For each of 8 crystals that contain strontium, the workflow calculated the Young's modulus, elastic constant C12 and transverse speed of sound with PBEsol, using Quantum ESPRESSO. The results are collected in the following table.

```
crystal            Young's modulus (GPa)  C12 (GPa)  transverse speed of sound (km/s)
SrAsH (R3m)                        55.18      24.44                             2.280
SrZnPF (P4/nmm)                    96.16      27.02                             2.828
SrS (rock salt)                    85.45      18.55                             3.044
SrSb2O6 (P-31m)                   121.29     104.53                             2.949
BaSr2O3 (P-3m1)                   126.72      52.37                             3.025
BaSrNb2O6 (Fm-3m)                 236.96     101.27                             3.807
SrPH (R3m)                         62.28      27.55                             2.743
RbSr2AsI2 (P-6m2)                  33.29      18.25                             1.753
```

Looking at the transverse speed of sound column, BaSrNb2O6 stands at the top with 3.807 km/s, whereas RbSr2AsI2, at 1.753 km/s, has the lowest transverse speed of sound of the table. In general, a higher Young's modulus goes along with a higher transverse speed of sound in these crystals, with some exceptions. The comparison between SrSb2O6 and SrS departs from this pattern, since SrSb2O6 has the higher Young's modulus, 121.29 GPa against 85.45 GPa, while its transverse speed of sound is lower, 2.949 km/s against 3.044 km/s. If the crystals that contain oxygen are taken separately, their 3 values of transverse speed of sound average 3.260 km/s, whereas the others average 2.530 km/s.